Calculated lattice parameter a and formation energy of crystals of space group I-4

Below are the lattice parameter a and formation energy of 11 crystals of space group I-4. All values come from calculations with SG4 in VASP.

| crystal | a (Å) | formation energy (eV/atom) |
|---|---|---|
| InCu2BSe4 | 5.4558 | -0.221 |
| TlCu2BSe4 | 5.4725 | -0.115 |
| ZnCu2GeSe4 | 5.5606 | -0.318 |
| MgCu2GeSe4 | 5.6023 | -0.429 |
| CdCu2GeSe4 | 5.6482 | -0.281 |
| Cu2ZnSnSe4 | 5.6581 | -0.346 |
| CuAgHgSnSe4 | 5.9622 | -0.217 |
| Al2CuAgTe4 | 6.1204 | -0.236 |
| LiAl2AgTe4 | 6.2988 | -0.419 |
| NaAl2AgTe4 | 6.6037 | -0.372 |
| Al2InAgTe4 | 7.3571 | -0.158 |

Of all entries, TlCu2BSe4 shows the highest formation energy and MgCu2GeSe4 the lowest, with -0.115 eV/atom and -0.429 eV/atom respectively. In this table, the lattice parameter a and the formation energy show no clear relation. Consider MgCu2GeSe4 and CdCu2GeSe4: the lattice parameters a are nearly equal, 5.6023 Å and 5.6482 Å, but the formation energies are -0.429 eV/atom and -0.281 eV/atom.